Here we compare mean nearest-neighbour distance and formation energy for 7 crystals of space group P3m1 that contain carbon. The values come from calculations with rev-vdW-DF2, run in VASP. Unlike the other values, the mean atomic mass is not computed. It is read off the formula.

| crystal | mean atomic mass (u) | mean nearest-neighbour distance (Å) | formation energy (eV/atom) |
|---|---|---|---|
| HfSi5SnC5 | 41.5 | 1.996 | −0.09 |
| NbSi5Ge3C3 | 40.6 | 2.166 | 0.16 |
| Si2Ge3C3 | 38.8 | 1.905 | 0.26 |
| Si2Sn3C3 | 56.0 | 2.003 | 0.35 |
| SiSn3C2 | 68.0 | 2.184 | 0.47 |
| Si2Pb3C3 | 89.2 | 2.054 | 0.53 |
| GePb4C3 | 117.2 | 2.374 | 1.26 |

Of all the crystals here, GePb4C3 has the largest mean nearest-neighbour distance. Its value is 2.374 Å. The smallest mean nearest-neighbour distance is that of Si2Ge3C3, 1.905 Å. As a rule, a larger mean nearest-neighbour distance goes with a higher mean atomic mass. Some crystals may not follow it. Take NbSi5Ge3C3 and Si2Sn3C3. NbSi5Ge3C3 has the larger mean nearest-neighbour distance, 2.166 Å against 2.003 Å. But its mean atomic mass is lower, 40.6 u against 56.0 u. Consider the series Si2Ge3C3 1.905 Å, Si2Sn3C3 2.003 Å, Si2Pb3C3 2.054 Å. One element moves down a group, and the mean nearest-neighbour distance increases each time.